The table lists distance to the site's neighbours, change in volume per atom and maximum atomic spin moment for 10 sodium-doped crystals. All values were calculated with r2SCAN in the unnamed plane-wave code.

<table>
<tr><th>crystal</th><th>crystal structure</th><th>defect</th><th>mean distance to neighbours (Å)</th><th>change in volume (%)</th><th>max. spin moment of an atom (μB)</th></tr>
<tr><td>SiC</td><td>P6_3mc</td><td>Na-doped, cell of 32 atoms</td><td>2.2234</td><td>2.791</td><td>0.2</td></tr>
<tr><td>Si3N4</td><td>P31c</td><td>Na-doped, cell of 56 atoms</td><td>2.0771</td><td>2.520</td><td>0.5</td></tr>
<tr><td>HfO2</td><td>P2_1/c</td><td>Na-doped, cell of 24 atoms</td><td>2.3135</td><td>2.068</td><td>0.8</td></tr>
<tr><td>FeNi3</td><td>Cu3Au type</td><td>Na-doped, cell of 32 atoms</td><td>2.5709</td><td>1.924</td><td>3.2</td></tr>
<tr><td>MgO2</td><td>Pa-3</td><td>Na-doped, cell of 48 atoms</td><td>2.2562</td><td>1.564</td><td>0.1</td></tr>
<tr><td>Ta2O5</td><td>Cmmm</td><td>Na-doped, cell of 28 atoms</td><td>2.3038</td><td>1.448</td><td>0.7</td></tr>
<tr><td>MgSe</td><td>wurtzite</td><td>Na-doped, cell of 36 atoms</td><td>2.7991</td><td>1.390</td><td>0.2</td></tr>
<tr><td>Mg2InSbN4</td><td>Pmn2_1</td><td>Na-doped, cell of 64 atoms</td><td>2.2998</td><td>0.933</td><td>0.6</td></tr>
<tr><td>BaSi2</td><td>Pnma</td><td>Na-doped, cell of 24 atoms</td><td>2.9806</td><td>0.789</td><td>0.2</td></tr>
<tr><td>Sr3V2O8</td><td>R-3m</td><td>Na-doped, cell of 26 atoms</td><td>2.7319</td><td>−0.610</td><td>0.2</td></tr>
</table>

A larger change in volume per atom tends to go with a smaller distance to the site's neighbours. This is a tendency, not a strict rule. Compare Na-doped FeNi3 with Na-doped Mg2InSbN4. The change in volume per atom is 1.924 % for Na-doped FeNi3 and 0.933 % for Na-doped Mg2InSbN4. The distance to the site's neighbours is 2.5709 Å for Na-doped FeNi3 and 2.2998 Å for Na-doped Mg2InSbN4, so Na-doped FeNi3 has the larger distance to the site's neighbours despite its larger change in volume per atom. Na-doped HfO2 and Na-doped MgO2 also break the trend. The change in volume per atom is larger for Na-doped HfO2: 2.068 % against 1.564 %. The distance to the site's neighbours of Na-doped HfO2 is nevertheless larger than that of Na-doped MgO2, at 2.3135 Å against 2.2562 Å. The largest change in volume per atom is found for Na-doped SiC, with 2.791 %. The smallest is found for Na-doped Sr3V2O8, with −0.610 %.